Calculated values of density and mean nearest-neighbour distance follow for 13 crystals of space group R-3m that contain phosphorus. Method: LDA. Program: CP2K. Mean atomic mass comes from the chemical formula, not from the calculations.

| crystal | mean atomic mass (u) | density (g/cm³) | mean nearest-neighbour distance (Å) |
|---|---|---|---|
| Pb6As3P | 149.9 | 8.105 | 2.8857 |
| Hg6As3P | 145.9 | 9.712 | 2.6639 |
| In2PN | 68.7 | 7.072 | 2.4687 |
| Ga4P3 | 53.1 | 5.273 | 2.4694 |
| SnP3 | 52.9 | 4.469 | 2.3265 |
| Ga2PN | 46.1 | 6.044 | 2.2712 |
| P | 31.0 | 3.428 | 2.2964 |
| AlP | 29.0 | 2.345 | 2.2890 |
| Al4P3 | 28.7 | 2.908 | 2.4579 |
| Al2PN | 24.7 | 3.562 | 2.2017 |
| B2PN | 16.7 | 3.694 | 1.9044 |
| B4PN3 | 14.5 | 2.227 | 1.5023 |
| B6P | 13.7 | 2.686 | 1.7494 |

- The mean nearest-neighbour distance ranges from 1.5023 Å for B4PN3 to 2.8857 Å for Pb6As3P.
- Sorting by mean nearest-neighbour distance roughly sorts by mean atomic mass too. A larger mean nearest-neighbour distance mostly means a higher mean atomic mass.
- Al4P3 and Ga2PN do not fit. With 2.4579 Å against 2.2712 Å, Al4P3 has the larger mean nearest-neighbour distance. Its mean atomic mass, 28.7 u, is nonetheless lower than that of Ga2PN, 46.1 u.